This page collects calculated mean nearest-neighbour distance and maximum zone-centre phonon frequency without LO shift for 13 crystals of three elements. The calculations used PET-OMAD-S in UPET. The column for mean atomic mass comes from the formula alone.

| crystal | structure | mean nearest-neighbour distance (Å) | mean atomic mass (u) | max. phonon at Γ, no LO shift (cm⁻¹) |
|---|---|---|---|---|
| TiWO5 | Pmc2_1 | 1.802 | 45 | 1034 |
| K3W4O12 | Im-3m | 2.072 | 55 | 804 |
| HfAlN | Pmn2_1 | 2.076 | 73 | 522 |
| Cu3TeC | Pmmm | 2.092 | 66 | 721 |
| WMoC2 | P-3m1 | 2.193 | 76 | 730 |
| GePbC | P3m1 | 2.220 | 97 | 684 |
| Cu3PSe4 | P-43m | 2.334 | 67 | 331 |
| Ti4SeS7 | R3m | 2.410 | 41 | 364 |
| CaRu2P2 | I4/mmm | 2.477 | 61 | 378 |
| AlSb2As3 | I-4m2 | 2.606 | 83 | 330 |
| BaNaAl8 | Cmmm | 2.799 | 38 | 356 |
| Sn3Te2Se | I4/mmm | 3.027 | 115 | 106 |
| HgPb2Te3 | P-3m1 | 3.122 | 166 | 108 |

In this table, the mean nearest-neighbour distance tends to drop as the maximum zone-centre phonon frequency without LO shift rises. WMoC2 breaks the pattern when set beside HfAlN. Its maximum zone-centre phonon frequency without LO shift is higher (730 cm⁻¹ against 522 cm⁻¹). Its mean nearest-neighbour distance, however, is larger (2.193 Å against 2.076 Å). The highest maximum zone-centre phonon frequency without LO shift in the table belongs to TiWO5, at 1034 cm⁻¹. The lowest belongs to Sn3Te2Se, at 106 cm⁻¹. Averaged over the 3 crystals that contain tungsten, the maximum zone-centre phonon frequency without LO shift is 856 cm⁻¹. For the rest it is 390 cm⁻¹.